My calculations with r2SCAN in VASP 6.6.1 gave the band gaps of the 8 crystals that contain cadmium shown in the table. For the geometry of each crystal I used structures relaxed earlier with PBE. I added the mean atomic mass for comparison. It is taken from the formula and is not an output of the calculations.

```
crystal,mean atomic mass (u),band gap (eV)
Cd3Pd (Cu3Au type),111,0.000
BaCd2SeC (P3m1),91,0.215
CaCd2Sb2 (P-3m1),102,0.457
TiMnCd2O6 (P4/mmm),42,0.000
Mg3CdO4 (P3m1),31,1.604
In2CdSnO6 (P-6m2),56,0.000
ZnCdO2 (P-4m2),52,0.347
CdS (zinc blende),72,1.493
```

I could not find any clear relation between the band gap and the mean atomic mass in this table.